The following values of the maximum shift of a host atom and outward shift of the neighbours refer to 7 gold vacancies and were obtained from EAM calculations performed with LAMMPS.

\begin{tabular}{lrrrr}
\hline
crystal & crystal structure & defect & max. shift of a host atom (Å) & mean outward shift of neighbours (Å) \\
\hline
AgAu2 & Immm & Au vacancy, cell of 26 atoms & 0.151 & 0.0 \\
Au & bcc & Au vacancy, cell of 31 atoms & 0.090 & -0.1 \\
AgAu7 & Fm-3m & Au vacancy (next to 2 Ag and 10 Au), cell of 31 atoms & 0.077 & 0.0 \\
Ag7Au & Pmm2 & Au vacancy, cell of 31 atoms & 0.074 & 0.0 \\
AuPt7 & Fm-3m & Au vacancy, cell of 31 atoms & 0.060 & -0.1 \\
Ag2Au7 & P-31m & Au vacancy (next to 2 Ag and 10 Au), cell of 26 atoms & 0.058 & 0.0 \\
AuPd & R-3m & Au vacancy, +1\% biaxial strain in the (0001) plane, cell of 31 atoms & 0.045 & 0.0 \\
\hline
\end{tabular}

With 0.151 Å, the Au vacancy in AgAu2 shows the largest maximum shift of a host atom of the set, while the Au vacancy in AuPd, with 0.045 Å, shows the smallest. For this set of crystals, knowing the outward shift of the neighbours gives little indication of the maximum shift of a host atom.